## Calculated formation energy and band gap of crystals that contain oxygen

Using GPAW 26.7.0, the formation energy and band gap were calculated at the PBEsol level for 8 crystals that contain oxygen, and the values are summarised in the following table. It should be borne in mind that the mean atomic mass is determined by the formula and not by the calculations.

```json
[
  {"crystal": "In3Ag5O4", "structure": "C2/m", "mean atomic mass (u)": 78.98, "formation energy (eV/atom)": -0.21, "band gap (eV)": 0.0},
  {"crystal": "MgCd3Cu2O6", "structure": "P3m1", "mean atomic mass (u)": 48.72, "formation energy (eV/atom)": -1.06, "band gap (eV)": 0.0},
  {"crystal": "BaGeSO2", "structure": "P4/mmm", "mean atomic mass (u)": 54.80, "formation energy (eV/atom)": -1.50, "band gap (eV)": 0.0},
  {"crystal": "ZrPb4O6", "structure": "R-3c", "mean atomic mass (u)": 92.37, "formation energy (eV/atom)": -1.57, "band gap (eV)": 1.4},
  {"crystal": "LaFe2BiO6", "structure": "P4/mmm", "mean atomic mass (u)": 55.56, "formation energy (eV/atom)": -1.78, "band gap (eV)": 0.0},
  {"crystal": "HfWO5", "structure": "I4mm", "mean atomic mass (u)": 63.19, "formation energy (eV/atom)": -2.56, "band gap (eV)": 1.5},
  {"crystal": "YVO4", "structure": "I4_1/amd", "mean atomic mass (u)": 33.97, "formation energy (eV/atom)": -3.06, "band gap (eV)": 2.9},
  {"crystal": "CaZrO3", "structure": "I4/mcm", "mean atomic mass (u)": 35.86, "formation energy (eV/atom)": -3.33, "band gap (eV)": 3.7}
]
```

Broadly speaking, the band gap and the formation energy move in opposite directions: where the former is larger, the latter is usually lower. This tendency is not without exceptions. ZrPb4O6 has a larger band gap than LaFe2BiO6 (1.4 eV against 0.0 eV), yet its formation energy is higher (−1.57 eV/atom against −1.78 eV/atom).